## Crystals that contain rubidium: density, band gap, volume per atom and formation energy

The density, band gap, volume per atom and formation energy of 15 crystals that contain rubidium were calculated with PBEsol in GPAW and are tabulated below.

| crystal | structure | density (g/cm³) | band gap (eV) | volume per atom (Å³) | formation energy (eV/atom) |
|---|---|---|---|---|---|
| CsRb2ScF6 | I4/m | 3.80 | 6.1 | 20.205 | -3.2697 |
| CsRbNaYCl6 | F-43m | 3.04 | 5.0 | 29.685 | -2.1928 |
| CsRbCl2 | P-3m1 | 3.19 | 4.9 | 37.619 | -1.9839 |
| Rb5Br2Cl3 | Immm | 3.12 | 4.4 | 36.886 | -1.9427 |
| RbNaTiO3 | C2/c | 3.81 | 3.6 | 14.832 | -2.4741 |
| CsRb3Ba4I12 | Pm | 4.45 | 3.6 | 45.971 | -1.8937 |
| Rb2SeBr6 | Fm-3m | 4.22 | 1.6 | 31.908 | -1.1031 |
| Rb2SrSnIBr5 | Pmmm | 3.64 | 1.1 | 41.270 | -1.6129 |
| Rb2CaSnIBr5 | Pmmm | 3.70 | 1.0 | 38.397 | -1.6185 |
| RbTlO | P4/nmm | 5.49 | 0.7 | 30.819 | -0.8067 |
| CsRbK2Se6 | Cm | 4.05 | 0.7 | 31.609 | -0.7998 |
| Rb2CdPbI6 | P4/mmm | 4.64 | 0.2 | 44.835 | -1.0831 |
| Rb2Pb3Bi | R-3m | 7.80 | 0.0 | 35.547 | -0.2317 |
| Rb2AgSbI6 | P4/mmm | 4.63 | 0.0 | 41.705 | -0.9260 |
| RbSrFe4As4 | C2/m | 6.18 | 0.0 | 18.717 | -0.4050 |

Density and band gap tend to move in opposite directions, a higher density mostly going with a smaller band gap. CsRb3Ba4I12 departs from this: its density is higher than that of Rb2CaSnIBr5 (4.45 g/cm³ against 3.70 g/cm³), yet its band gap is larger (3.6 eV against 1.0 eV). The density ranges from 3.04 g/cm³ for CsRbNaYCl6 to 7.80 g/cm³ for Rb2Pb3Bi. Averaged over the 3 crystals that contain chlorine, the density is 3.12 g/cm³, compared with 4.70 g/cm³ for the rest.

With PBEsol, calculated band gaps usually come out smaller than measured ones.